For 12 zirconium-doped crystals I ran HSE06 calculations in the unnamed code. The table shows the resulting change in volume per atom, density of states near the Fermi level and substitution energy.

```
crystal    crystal structure                      defect  change in volume (%)  DOS within 0.4 eV of the Fermi level (states/eV per atom)  substitution energy (eV)
HfB2                  P6/mmm  Zr-doped, cell of 24 atoms                 0.366                                                      0.087                      -0.1
PtSi                    Pnma  Zr-doped, cell of 32 atoms                 1.397                                                      0.227                       1.1
HfN                rock salt  Zr-doped, cell of 54 atoms                 0.107                                                      0.247                      -0.2
MoN                   P6_3mc  Zr-doped, cell of 32 atoms                 1.342                                                      0.317                      -1.8
TiAlCu2              Heusler  Zr-doped, cell of 32 atoms                 1.495                                                      0.325                      -0.3
IrO2                P4_2/mnm  Zr-doped, cell of 24 atoms                 2.916                                                      0.330                      -7.2
Ti2InN              P6_3/mmc  Zr-doped, cell of 32 atoms                 1.687                                                      0.388                       0.2
TiSe               NiAs type  Zr-doped, cell of 36 atoms                 1.151                                                      0.406                      -0.3
Hf4Co7Ge6              Im-3m  Zr-doped, cell of 34 atoms                 0.134                                                      0.419                      -0.1
Ti2Sn               P6_3/mmc  Zr-doped, cell of 36 atoms                 0.902                                                      0.431                      -0.2
TiAl                  P4/mmm  Zr-doped, cell of 32 atoms                 1.290                                                      0.604                       0.1
NbIr                  P4/mmm  Zr-doped, cell of 32 atoms                 0.740                                                      0.652                      -0.4
```

The density of states near the Fermi level ranges from 0.087 states/eV per atom for Zr-doped HfB2 up to 0.652 states/eV per atom for Zr-doped NbIr. In this set, the substitution energy and the density of states near the Fermi level don't seem to be connected in any obvious way. Taking only the 3 crystals that contain hafnium, the average density of states near the Fermi level is 0.251 states/eV per atom. The remaining crystals average 0.409 states/eV per atom.